Using VASP 6.6.1 with LDA, we calculated the density of states near the Fermi level, formation energy and lattice parameter a of 10 crystals of space group P3m1 that contain ruthenium. The table summarises these values.

```
crystal    DOS within 0.2 eV of the Fermi level (states/eV per atom)  formation energy (eV/atom)   a (Å)
RuPbAsP                                                        0.546                      0.1339  3.5723
NiCuRu2                                                        1.038                      0.1318  2.6268
NiRhRu2                                                        1.141                      0.0473  2.6550
NiIrRu2                                                        0.968                      0.0261  2.6672
RuWN2                                                          0.550                     -0.1482  2.8244
TiPdRuSi6                                                      0.465                     -0.3513  3.7225
NiPdRuSi6                                                      0.255                     -0.3784  3.9174
PdIrRuSi6                                                      0.355                     -0.4183  3.9992
NiPtRuSi6                                                      0.259                     -0.4440  3.9071
CoNiRuSi6                                                      0.341                     -0.4828  3.8040
```

There is a general tendency for the density of states near the Fermi level to be lower in crystals whose lattice parameter a is larger. Not every pair follows this. Although PdIrRuSi6 has a larger lattice parameter a than NiPtRuSi6 (3.9992 Å against 3.9071 Å), its density of states near the Fermi level is higher (0.355 states/eV per atom against 0.259 states/eV per atom).